The table lists 14 crystals that contain caesium with their mean nearest-neighbour distance, maximum zone-centre phonon frequency without LO shift and band gap. All values were calculated with PBE in ABINIT.

| crystal | mean nearest-neighbour distance (Å) | max. phonon at Γ, no LO shift (cm⁻¹) | band gap (eV) |
|---|---|---|---|
| CsI (CsCl type) | 4.040 | 46.5 | 3.7 |
| CsAu (CsCl type) | 3.782 | 48.2 | 1.1 |
| Cs2IBr (P4/mmm) | 3.891 | 72.7 | 3.7 |
| CsCl (CsCl type) | 3.641 | 74.3 | 5.0 |
| CsRbICl (P4mm) | 3.451 | 88.9 | 4.1 |
| CsKICl (R3m) | 3.445 | 110.0 | 3.8 |
| CsBaI3 (cubic perovskite) | 3.658 | 113.4 | 3.5 |
| CsSrI3 (cubic perovskite) | 3.502 | 129.4 | 3.6 |
| Cs5ICl4 (P4/mmm) | 3.569 | 138.1 | 4.0 |
| Cs2SnI6 (Fm-3m) | 3.211 | 149.9 | 0.2 |
| Cs2SnBr6 (Fm-3m) | 2.952 | 195.0 | 1.4 |
| Cs2SnCl6 (Fm-3m) | 2.775 | 279.5 | 2.6 |
| CsH (CsCl type) | 3.340 | 287.8 | 2.6 |
| CsNbO3 (Amm2) | 2.091 | 847.6 | 3.8 |

Of all entries, CsI has the largest mean nearest-neighbour distance (4.040 Å). At the other end stands CsNbO3, with 2.091 Å. An inverse trend is visible. Crystals with a higher maximum zone-centre phonon frequency without LO shift mostly show a smaller mean nearest-neighbour distance. Not every pair follows this. Cs5ICl4 has a maximum zone-centre phonon frequency without LO shift of 138.1 cm⁻¹, and CsKICl one of 110.0 cm⁻¹. The mean nearest-neighbour distance of Cs5ICl4 is larger, however, at 3.569 Å compared with 3.445 Å. CsBaI3 and CsRbICl also run against the tendency. With 113.4 cm⁻¹, the maximum zone-centre phonon frequency without LO shift of CsBaI3 is higher than the 88.9 cm⁻¹ of CsRbICl. The mean nearest-neighbour distance of CsBaI3, at 3.658 Å, is larger than that of CsRbICl, at 3.451 Å. Going down the group in the series Cs2SnCl6 2.775 Å, Cs2SnBr6 2.952 Å, Cs2SnI6 3.211 Å, the mean nearest-neighbour distance rises steadily.